Films that contain gold: surface energy and work function

This table holds surface energy and work function for 9 films that contain gold, all calculated in GPAW at the LDA level.

```json
[
  {"crystal": "Ca2Au2Pb(100)", "crystal structure": "P4/mbm", "film": "11.7 Å", "surface energy (J/m²)": 1.0, "work function (eV)": 3.168},
  {"crystal": "AuSn2(111)", "crystal structure": "fluorite", "film": "7.7 Å", "surface energy (J/m²)": 0.5, "work function (eV)": 4.201},
  {"crystal": "Al2Au(111)", "crystal structure": "antifluorite", "film": "10.4 Å", "surface energy (J/m²)": 1.3, "work function (eV)": 4.423},
  {"crystal": "InAu3(100)", "crystal structure": "Pmmn", "film": "7.0 Å", "surface energy (J/m²)": 1.0, "work function (eV)": 5.145},
  {"crystal": "AgAu2Sn(11-20)", "crystal structure": "P-6m2", "film": "8.3 Å", "surface energy (J/m²)": 0.7, "work function (eV)": 4.639},
  {"crystal": "AuSe(010)", "crystal structure": "C2/m", "film": "5.6 Å", "surface energy (J/m²)": 1.0, "work function (eV)": 5.122},
  {"crystal": "AgAuSn2(10-10)", "crystal structure": "P-3m1", "film": "11.2 Å", "surface energy (J/m²)": 0.8, "work function (eV)": 4.560},
  {"crystal": "AuSn(11-20)", "crystal structure": "NiAs type", "film": "8.6 Å", "surface energy (J/m²)": 0.9, "work function (eV)": 4.686},
  {"crystal": "LiAuSn2(10-10)", "crystal structure": "P-3m1", "film": "14.9 Å", "surface energy (J/m²)": 0.8, "work function (eV)": 4.045}
]
```

The table gives no clear connection between work function and surface energy. Work function ranges from 3.168 eV for Ca2Au2Pb(100) to 5.145 eV for InAu3(100).